On the maximum shift of a host atom and defect formation energy of hydrogen interstitials in crystals that contain oxygen

For 12 hydrogen interstitials in crystals that contain oxygen, the maximum shift of a host atom and defect formation energy were calculated with MACE-MPA-0 using MACE 0.3.16, and the results are gathered in the following table.

<table>
<tr><th>crystal</th><th>crystal structure</th><th>defect</th><th>max. shift of a host atom (Å)</th><th>defect formation energy (eV)</th></tr>
<tr><td>SiO2</td><td>P1</td><td>H interstitial, cell of 25 atoms</td><td>0.02</td><td>2.2</td></tr>
<tr><td>MgZnCdO3</td><td>Imm2</td><td>H interstitial, cell of 31 atoms</td><td>0.31</td><td>0.2</td></tr>
<tr><td>Li6ZnO4</td><td>P4_2/nmc</td><td>H interstitial, cell of 45 atoms</td><td>0.57</td><td>0.3</td></tr>
<tr><td>Mg3Zn5O8</td><td>Pm</td><td>H interstitial, cell of 33 atoms</td><td>0.40</td><td>1.1</td></tr>
<tr><td>Ag2O</td><td>Pn-3m</td><td>H interstitial, cell of 25 atoms</td><td>1.08</td><td>-0.3</td></tr>
<tr><td>Al3GaO6</td><td>R3</td><td>H interstitial, cell of 41 atoms</td><td>0.14</td><td>1.3</td></tr>
<tr><td>ScAl2GaO6</td><td>R3</td><td>H interstitial, cell of 41 atoms</td><td>0.22</td><td>0.5</td></tr>
<tr><td>AlGaO3</td><td>R32</td><td>H interstitial, cell of 41 atoms</td><td>0.17</td><td>0.9</td></tr>
<tr><td>Gd2O3</td><td>P-3m1</td><td>H interstitial, cell of 31 atoms</td><td>0.18</td><td>0.4</td></tr>
<tr><td>CuScO2</td><td>R-3m</td><td>H interstitial, cell of 29 atoms</td><td>0.20</td><td>0.4</td></tr>
<tr><td>Sr2Zr7O16</td><td>R-3</td><td>H interstitial, cell of 26 atoms</td><td>0.21</td><td>0.6</td></tr>
<tr><td>YTaO4</td><td>P2/c</td><td>H interstitial, cell of 25 atoms</td><td>0.18</td><td>0.5</td></tr>
</table>

Within this set, the H interstitial in SiO2 has the highest defect formation energy, at 2.2 eV, whereas the H interstitial in Ag2O has the lowest defect formation energy, at -0.3 eV. The defect formation energy and the maximum shift of a host atom tend to run in opposite directions here: a higher defect formation energy usually goes together with a smaller maximum shift of a host atom. The comparison between the H interstitial in Mg3Zn5O8 and the H interstitial in Gd2O3 does not fit this picture. The defect formation energy of the H interstitial in Mg3Zn5O8 is 1.1 eV, higher than the 0.4 eV of the H interstitial in Gd2O3, but the maximum shift of a host atom of the H interstitial in Mg3Zn5O8 is larger, at 0.40 Å compared with 0.18 Å.

The defect energies are those of neutral defects, with atoms exchanged with the pure elements.